For 6 point defects in crystals that contain zirconium, the defect formation energy and maximum atomic spin moment were calculated with PBEsol using VASP, and the results are given below.

```
crystal	crystal structure	defect	defect formation energy (eV)	max. spin moment of an atom (μB)
ZrHf3O8	I-42m	Li interstitial, cell of 25 atoms	1.85	0.18
ZrSi3Ge2N8	Pm	N vacancy (site 1 of 8), cell of 41 atoms	3.60	0.25
ZrHfN2Cl2	–	Hf vacancy, sheet, cell of 23 atoms	12.55	0.32
ZrPI	–	Zr-on-I antisite, sheet, cell of 36 atoms	4.61	0.35
ZrHfSiGeO8	I-4	Hf vacancy, cell of 47 atoms	17.73	0.43
ZrHfGe2O8	I-4	Ge vacancy (site 1 of 2), cell of 23 atoms	11.25	0.59
```

The defect formation energy and the maximum atomic spin moment tend to rise together: a higher defect formation energy usually goes with a larger maximum atomic spin moment. Compared with the Zr-on-I antisite in ZrPI, the Hf vacancy in ZrHfN2Cl2 has a higher defect formation energy (12.55 eV against 4.61 eV) but a smaller maximum atomic spin moment (0.32 μB against 0.35 μB), which runs against the trend. The defect formation energy of the Hf vacancy in ZrHfSiGeO8, 17.73 eV, is the highest value in the table, and that of the Li interstitial in ZrHf3O8, 1.85 eV, is the lowest. Each defect is neutral, and its energy is calculated for atoms exchanged with the pure elements.